# Results for crystals that contain rubidium: effective electron mass and band gap

We calculated effective electron mass and band gap for 6 crystals that contain rubidium. The method was PBE+D3(BJ) and the program was SIESTA. The results are collected in the table below. These results rest on structures relaxed with PBEsol, which is another method than the one used here.

<table>
<tr><th>crystal</th><th>electron mass (mₑ)</th><th>band gap (eV)</th></tr>
<tr><td>Rb2CaSnIBr5 (Pmmm)</td><td>0.201</td><td>1.05</td></tr>
<tr><td>Rb2SrSnIBr5 (Pmmm)</td><td>0.250</td><td>1.19</td></tr>
<tr><td>CsRbPb2Br6 (P4/mmm)</td><td>0.195</td><td>1.55</td></tr>
<tr><td>CsRbPb2Cl6 (P4/mmm)</td><td>0.256</td><td>1.97</td></tr>
<tr><td>RbSeCF3 (P2_1/c)</td><td>0.452</td><td>3.81</td></tr>
<tr><td>Cs2RbInF6 (Fm-3m)</td><td>0.509</td><td>5.62</td></tr>
</table>

On the whole, a larger effective electron mass goes with a larger band gap in this table. A few crystals may not follow this. The tendency does not hold everywhere. Take Rb2CaSnIBr5 and CsRbPb2Br6. The effective electron mass of Rb2CaSnIBr5 is 0.201 mₑ and that of CsRbPb2Br6 is 0.195 mₑ, so Rb2CaSnIBr5 has the larger effective electron mass. Even so, the band gap of Rb2CaSnIBr5 is smaller than that of CsRbPb2Br6, 1.05 eV compared with 1.55 eV. For the band gap, a mean of 1.26 eV holds for the 3 crystals that contain bromine, and a mean of 3.80 eV for the others. The band gap is largest for Cs2RbInF6 (5.62 eV) and smallest for Rb2CaSnIBr5 (1.05 eV). The band gaps here come from PBE+D3(BJ), and such band gaps are usually smaller than measured ones.